**Mean nearest-neighbour distance and formation energy of crystals of space group Pmm2**

For 10 crystals of space group Pmm2, the mean nearest-neighbour distance and formation energy were calculated with MACE-MPA-0 using MACE, and the results are given below.

| crystal | mean nearest-neighbour distance (Å) | formation energy (eV/atom) |
|---|---|---|
| HfSi2Ge2Sn3O16 | 1.876 | -2.194 |
| TaBe2SbAs4 | 2.361 | 0.040 |
| TaRuPb2O6 | 2.089 | -1.762 |
| Hf3Si2Ge2SnO16 | 1.875 | -2.654 |
| Ba2LaCu2BiO7 | 2.241 | -2.046 |
| NaInSO | 2.271 | -1.168 |
| Co2NiRuSi8 | 2.329 | -0.421 |
| ZrHfTi2S8 | 2.432 | -1.269 |
| Zr3Hf4Mn | 2.959 | 0.064 |
| TiTaAl3Co6Ni | 2.482 | -0.338 |

The formation energy ranges from -2.654 eV/atom for Hf3Si2Ge2SnO16 to 0.064 eV/atom for Zr3Hf4Mn. Crystals with a larger mean nearest-neighbour distance tend to have a higher formation energy as well. Against this tendency, the formation energy of ZrHfTi2S8 (-1.269 eV/atom) is lower than that of Co2NiRuSi8 (-0.421 eV/atom), even though the mean nearest-neighbour distance of ZrHfTi2S8 (2.432 Å) is larger than that of Co2NiRuSi8 (2.329 Å). Calculations like these leave open whether all of the crystals can be made, and some of them exist only on paper.